### Minimum optical phonon frequency, mean nearest-neighbour distance and maximum zone-centre phonon frequency without LO shift for a set of crystals that contain yttrium

For 9 crystals that contain yttrium, minimum optical phonon frequency, mean nearest-neighbour distance and maximum zone-centre phonon frequency without LO shift were computed at the PET-OMat-S level using UPET and are summarized in the table.

```
crystal    structure  min. optical phonon at Γ (cm⁻¹)  mean nearest-neighbour distance (Å)  max. phonon at Γ, no LO shift (cm⁻¹)
YAl4BN6         P3m1                            18.17                                 1.85                               1125.50
Ca3Y3Sn2        Pmmm                            65.13                                 3.43                                217.28
SrYMg4        P6_3mc                            58.61                                 3.24                                279.47
YAlN2       I4_1/amd                          -289.98                                 2.05                                630.13
YBiSbBrO4     I4/mmm                            58.22                                 2.35                                545.16
YAlInN3         P4mm                          -306.26                                 2.15                                766.57
Y2MnFeO6       Fm-3m                          -312.94                                 2.06                                731.43
YAlN2         P4/mmm                          -289.38                                 2.29                                609.01
Y2Mg3In3       P-6m2                          -113.60                                 3.05                                245.01
```

The minimum optical phonon frequency of Ca3Y3Sn2, 65.13 cm⁻¹, is the maximum of the set. The minimum, -312.94 cm⁻¹, belongs to Y2MnFeO6. Crystals with a larger mean nearest-neighbour distance tend to have a higher minimum optical phonon frequency. For YAlInN3 and YAl4BN6 the trend does not hold: YAlInN3 has the larger mean nearest-neighbour distance (2.15 Å, 1.85 Å for YAl4BN6), and its minimum optical phonon frequency of -306.26 cm⁻¹ is lower than the 18.17 cm⁻¹ of YAl4BN6. The 4 crystals that contain aluminium have a mean minimum optical phonon frequency of -216.86 cm⁻¹, against -48.92 cm⁻¹ for the remainder. Phonon frequencies with a negative sign correspond to imaginary modes and mark the structure as unstable in its present form.